Films with (11-20) faces: surface energy and ionisation energy

Values of surface energy and ionisation energy are given for 9 films with (11-20) faces. All were calculated with PBEsol in VASP.

| crystal | crystal structure | film | surface energy (J/m²) | ionisation energy (eV) |
|---|---|---|---|---|
| ZrSiC2(11-20) | P6_3mc | 8.4 Å | 1.408 | 3.38 |
| Al3GaBiAs3(11-20) | R3m | 8.3 Å | 0.572 | 4.85 |
| GaIn4As5(11-20) | R3m | 8.5 Å | 0.525 | 4.94 |
| AlGaBSb3(11-20) | P3m1 | 8.3 Å | 0.501 | 4.70 |
| GaIn2SbAs2(11-20) | P3m1 | 6.5 Å | 0.484 | 4.89 |
| MgZn4Se4S(11-20) | R3m | 6.0 Å | 0.452 | 5.77 |
| CdPbS2(11-20) | R-3m | 8.0 Å | 0.422 | 4.89 |
| MgCdSeS(11-20) | R3m | 4.2 Å | 0.388 | 6.24 |
| Cd5TeSeS3(11-20) | R3m | 8.5 Å | 0.308 | 5.66 |

The surface energy is highest for ZrSiC2(11-20) (1.408 J/m²) and lowest for Cd5TeSeS3(11-20) (0.308 J/m²). A higher ionisation energy mostly goes with a lower surface energy in this set. Against the trend, GaIn4As5(11-20), although its ionisation energy (4.94 eV) is higher than that of GaIn2SbAs2(11-20) (4.89 eV), has a surface energy of 0.525 J/m², which is higher than the 0.484 J/m² of GaIn2SbAs2(11-20). For the 4 entries that contain sulfur, the mean surface energy is 0.393 J/m², compared with 0.698 J/m² for all other entries.